The formation energy and maximum zone-centre phonon frequency without LO shift of crystals that contain magnesium

The table below lists the formation energy and maximum zone-centre phonon frequency without LO shift of 12 crystals that contain magnesium, calculated with LDA in VASP.

```
crystal    structure  formation energy (eV/atom)  max. phonon at Γ, no LO shift (cm⁻¹)
NaMg2Zn2      I4/mmm                       0.143                                   236
MgSb2         I4/mcm                      -0.058                                   270
Mg2Ni         I4/mcm                      -0.175                                   301
MgZrAlIr       F-43m                      -0.683                                   339
MgZn2Se3        P3m1                      -0.839                                   318
Mg2HgSeS2         Cm                      -1.012                                   361
Mg2SiSnN4        I-4                      -1.049                                   782
MgGeO3          P4mm                      -2.251                                   761
MgSnO3           R-3                      -2.488                                   633
MgO        rock salt                      -3.135                                   416
MgHfO3          P4mm                      -3.244                                   675
MgTiO3           R-3                      -3.381                                   718
```

In general, a higher maximum zone-centre phonon frequency without LO shift goes with a lower formation energy, although the trend is not strict. The comparison of Mg2SiSnN4 with MgO departs from the trend: the maximum zone-centre phonon frequency without LO shift is 782 cm⁻¹ for Mg2SiSnN4 and 416 cm⁻¹ for MgO, but the formation energy is -1.049 eV/atom and -3.135 eV/atom, so Mg2SiSnN4 has the higher value. Of the crystals in the table, 5 contain oxygen. Their mean formation energy is -2.900 eV/atom, against -0.525 eV/atom for the others. The formation energy ranges from -3.381 eV/atom for MgTiO3 to 0.143 eV/atom for NaMg2Zn2.